**Maximum shift of a host atom, outward shift of the neighbours and defect formation energy for a set of point defects in crystals that contain phosphorus**

The table below gives calculated values of the maximum shift of a host atom, outward shift of the neighbours and defect formation energy for 17 point defects in crystals that contain phosphorus. All calculations used r2SCAN as implemented in the unnamed plane-wave code.

```
crystal     crystal structure                                                               defect  max. shift of a host atom (Å)  mean outward shift of neighbours (Å)  defect formation energy (eV)
Na4Mg4Sb3P                 Cm                           Na vacancy (site 4 of 4), cell of 47 atoms                           0.29                                  -0.1                           1.9
In4SbAs2P                P3m1                    Sb-on-As antisite (site 1 of 2), cell of 32 atoms                           0.14                                   0.1                           0.5
GaP               zinc blende                                   Ga-on-P antisite, cell of 32 atoms                           0.06                                   0.1                           4.1
Al2In2P3N                P3m1                   In vacancy (next to 3 N and 1 P), cell of 31 atoms                           0.41                                   0.2                           4.6
Ga6Sb2AsP3                 C2                     P-on-Ga antisite (site 2 of 3), cell of 48 atoms                           0.26                                   0.0                           2.3
TaNbP2                     Cm                     P-on-Ta antisite (site 1 of 3), cell of 36 atoms                           0.06                                   0.0                           4.6
GaInAsP                  Pmm2                                         As vacancy, cell of 31 atoms                           0.54                                  -0.2                           2.9
TaNb3PN3                   Pm                      P-on-N antisite (site 1 of 3), cell of 32 atoms                           0.13                                   0.1                           1.2
Al4Ga2P3N3               P3m1                            N vacancy (site 1 of 3), cell of 47 atoms                           0.41                                   0.0                           4.3
In4AsP3                  P3m1                           In vacancy (site 4 of 4), cell of 31 atoms                           0.38                                  -0.2                           4.5
Al2GaIn2P5                R3m                           Al vacancy (site 2 of 2), cell of 29 atoms                           0.09                                   0.1                           5.3
In3AsP2                  P3m1           As-on-In antisite (next to 3 As and 1 P), cell of 24 atoms                           0.02                                   0.0                           2.1
Al2In2PN3                  Cm                                   Al-on-P antisite, cell of 32 atoms                           0.22                                   0.1                           4.5
Nb2AsP                   Imm2  As vacancy, +2% biaxial strain in the (001) plane, cell of 35 atoms                           0.08                                   0.0                           4.3
Mg4P2Se                P4/mmm                                   P-on-Se antisite, cell of 28 atoms                           0.11                                  -0.1                           2.0
MgZn2As2P4              P-42m                                         Zn vacancy, cell of 35 atoms                           1.67                                   0.4                           0.5
Ti2AlNi2P                 R3m                          Ti vacancy (10-fold site), cell of 23 atoms                           0.33                                   0.0                           4.1
```

Comparing the defect formation energy with the maximum shift of a host atom across the table reveals no clear trend. Defect energies are reported for neutral defects, with atoms exchanged with the pure elements.